**Calculated change in volume per atom, maximum gap near the Fermi level, maximum atomic spin moment and distance to the site's neighbours for rhodium-doped crystals**

For 11 rhodium-doped crystals, the change in volume per atom, maximum gap near the Fermi level, maximum atomic spin moment and distance to the site's neighbours were calculated with PBEsol. The calculations were done in the unnamed code. The table shows the results.

```
crystal  crystal structure                      defect  change in volume (%)  max. gap near the Fermi level (eV)  max. spin moment of an atom (μB)  mean distance to neighbours (Å)
SrTiO3              I4/mcm  Rh-doped, cell of 40 atoms                  -1.2                                 0.4                              2.09                            2.731
MgO              rock salt  Rh-doped, cell of 54 atoms                   0.6                                 1.3                              0.68                            2.181
ZrO2                P2_1/c  Rh-doped, cell of 24 atoms                  -0.7                                 1.6                              0.50                            2.146
NiO                   R-3m  Rh-doped, cell of 28 atoms                   1.6                                 0.4                              1.31                            2.092
BiFeO3                 R3c  Rh-doped, cell of 40 atoms                  -1.8                                 0.7                              3.51                            2.089
BaTiO3                 R3m  Rh-doped, cell of 35 atoms                  -1.4                                 1.6                              0.47                            2.004
SiN2                  Pa-3  Rh-doped, cell of 48 atoms                   1.7                                 3.5                              0.38                            1.990
TiO2              P4_2/mnm  Rh-doped, cell of 48 atoms                   0.1                                 1.1                              0.47                            1.977
LiNbO3                 R3c  Rh-doped, cell of 40 atoms                  -1.2                                 1.4                              0.86                            1.957
GeO2              P4_2/mnm  Rh-doped, cell of 48 atoms                   0.7                                 0.9                              0.50                            1.952
Si3N4               P6_3/m  Rh-doped, cell of 42 atoms                   1.1                                 1.6                              0.39                            1.950
```

Crystals with a larger maximum atomic spin moment tend to have a smaller maximum gap near the Fermi level. This is a general trend and not a strict rule. Comparing Rh-doped LiNbO3 and Rh-doped GeO2 shows an exception. The maximum atomic spin moment is larger for Rh-doped LiNbO3 (0.86 μB) than for Rh-doped GeO2 (0.50 μB). The maximum gap near the Fermi level, however, is larger for Rh-doped LiNbO3 (1.4 eV) than for Rh-doped GeO2 (0.9 eV).